Results for crystals that contain indium: band gaps

For 10 crystals that contain indium, I calculated the band gaps with PBE in VASP, and the results are in the table below. These calculations start from structures that had already been relaxed with PBEsol. As for the mean atomic mass, that is taken from the formula rather than calculated.

| crystal | mean atomic mass (u) | band gap (eV) |
|---|---|---|
| In3Pb5 (P3m1) | 172.6 | 0.000 |
| GaIn3Te4 (Cmmm) | 115.6 | 0.000 |
| GaIn2Sb2As (Imm2) | 103.0 | 0.000 |
| In3As2P (Imm2) | 87.5 | 0.000 |
| AlInSe3 (R-3) | 75.7 | 0.208 |
| AlIn2SbP2 (Imm2) | 73.4 | 0.360 |
| ZnIn2S4 (spinel) | 60.5 | 1.391 |
| Mn3In2Co3N2 (Pmmm) | 59.9 | 0.000 |
| Y2Sc2GaIn2N7 (Imm2) | 47.5 | 1.268 |
| VInC2 (R3m) | 47.4 | 0.609 |

Broadly speaking, a crystal with a larger band gap has a lower mean atomic mass, but the pattern is not strict. Against this, AlInSe3 has a larger band gap than Mn3In2Co3N2 (0.208 eV against 0.000 eV), while its mean atomic mass is higher: 75.7 u against 59.9 u. Comparing ZnIn2S4 with VInC2 also breaks the pattern. With 1.391 eV, ZnIn2S4 has the larger band gap of the two (against 0.609 eV for VInC2), while its mean atomic mass of 60.5 u is higher than the 47.4 u of VInC2.